The change in volume per atom and substitution energy of point defects in crystals that contain sulfur

In the table that follows, 13 point defects in crystals that contain sulfur are listed together with their change in volume per atom and substitution energy, as calculated with r2SCAN+D3(BJ) in the unnamed plane-wave code.

```
crystal,crystal structure,defect,change in volume (%),substitution energy (eV)
Hf2SnSe3S3,P3m1,"Al-doped, cell of 36 atoms",-3.0,-0.557
Bi3Te2S,P-3m1,"O-doped, cell of 36 atoms",-1.9,-0.426
ZrSnS4,P-3m1,"Ti-doped, cell of 24 atoms",-1.9,1.121
Zr2TiSe4S2,P3m1,"Ta-doped, cell of 36 atoms",-1.6,1.914
MoS2,R3m,"V-doped, cell of 36 atoms",-1.3,-0.064
Sn2TeSeS2,Cm,"P-doped, cell of 24 atoms",-0.8,1.921
HfSn2SeS5,P3m1,"P-doped, cell of 36 atoms",-0.5,1.979
TiNb2PtS8,P3m1,"W-doped, cell of 48 atoms",-0.4,1.886
TaS2,R-3m,"F-doped, cell of 24 atoms",-0.4,-1.794
TiS,WC type,"P-doped, cell of 54 atoms",0.2,1.107
WS2,P6_3/mmc,"Se-doped, cell of 24 atoms",0.9,0.590
ZnS,wurtzite,"Hf-doped, cell of 36 atoms",2.1,1.730
SnSeS,P3m1,"Br-doped, cell of 27 atoms",3.0,0.008
```

The substitution energy ranges from -1.794 eV for F-doped TaS2 to 1.979 eV for P-doped HfSn2SeS5. When the entries are compared, no systematic connection is found between the substitution energy and the change in volume per atom. Averaged over the 3 crystals that contain titanium, the substitution energy amounts to 1.636 eV. For the rest of the table the corresponding mean is 0.451 eV. Only neutral defects are considered, and the atoms added or removed are exchanged with the pure elements.